Listed below are 11 point defects in crystals that contain gallium together with their maximum shift of a host atom, defect formation energy and outward shift of the neighbours. These values were obtained from calculations with PBEsol performed in GPAW.

```
crystal	crystal structure	defect	max. shift of a host atom (Å)	defect formation energy (eV)	mean outward shift of neighbours (Å)
AlGaSbAs	R3m	Ga-on-As antisite, cell of 28 atoms	0.093	1.8	-0.015
Ga2Cu2SeS3	C2	Cu vacancy, cell of 31 atoms	0.172	0.7	-0.097
Ga3In2As5	Imm2	In vacancy, cell of 29 atoms	0.498	3.0	-0.419
GaInAs2	P-4m2	In vacancy, cell of 31 atoms	0.408	3.1	-0.368
CsGaTe2	C2/c	Cs vacancy (10-fold site), cell of 31 atoms	0.084	2.9	-0.001
Al5Ga	C2/m	Al vacancy (site 3 of 3), cell of 35 atoms	0.091	0.6	-0.047
GaCuTe2	I-42d	Cu vacancy, cell of 31 atoms	0.153	0.3	-0.149
Ga6Bi5Sb	Pmm2	Ga vacancy (site 4 of 4), cell of 23 atoms	0.456	1.0	-0.406
AlGa4InAs6	P3m1	As vacancy (site 1 of 6), cell of 35 atoms	0.495	3.1	-0.293
GaAlP2	P-4m2	P-on-Ga antisite, cell of 32 atoms	0.017	2.5	0.017
ZrAl2Ga	I4/mmm	Al vacancy, cell of 35 atoms	0.098	2.7	-0.034
```

The largest outward shift of the neighbours in the table was found for the P-on-Ga antisite in GaAlP2 (0.017 Å), the smallest for the In vacancy in Ga3In2As5 (−0.419 Å). A tendency was apparent for the outward shift of the neighbours to be smaller in crystals whose maximum shift of a host atom was larger.

This did not hold for the Ga-on-As antisite in AlGaSbAs and the Al vacancy in Al5Ga. The maximum shift of a host atom of the Ga-on-As antisite in AlGaSbAs, 0.093 Å, exceeded that of the Al vacancy in Al5Ga, 0.091 Å, but the outward shift of the neighbours of the Ga-on-As antisite in AlGaSbAs was larger, at −0.015 Å against −0.047 Å. For the rest of the table the mean outward shift of the neighbours was −0.091 Å, whereas for the 3 crystals that contain indium it was −0.360 Å. Defect energies were computed for the neutral state, taking the pure elements as the reference for atoms added or removed.